### Crystals that contain lithium: calculated elastic constant C44 and shear modulus

The following table reports the elastic constant C44 and shear modulus of 7 crystals that contain lithium. All values were computed at the vdW-DF level with SIESTA 5.4.2.

```json
[
  {"crystal": "LiLaAg (P-6m2)", "C44 (GPa)": 20.7, "shear modulus (GPa)": 13.3},
  {"crystal": "LiMg (P4/mmm)", "C44 (GPa)": 31.9, "shear modulus (GPa)": 16.6},
  {"crystal": "LiMg (CsCl type)", "C44 (GPa)": 32.3, "shear modulus (GPa)": 18.2},
  {"crystal": "LiAg (CsCl type)", "C44 (GPa)": 33.7, "shear modulus (GPa)": 19.3},
  {"crystal": "LiIn2Ir (Heusler)", "C44 (GPa)": 55.5, "shear modulus (GPa)": 30.7},
  {"crystal": "LiTaO3 (R3c)", "C44 (GPa)": 69.1, "shear modulus (GPa)": 74.8},
  {"crystal": "Li2TaNbO6 (R-3)", "C44 (GPa)": 105.9, "shear modulus (GPa)": 94.2}
]
```

Without exception, the order of the crystals by elastic constant C44 matches their order by shear modulus. Among the crystals considered, Li2TaNbO6 has the highest shear modulus (94.2 GPa) and LiLaAg the lowest (13.3 GPa).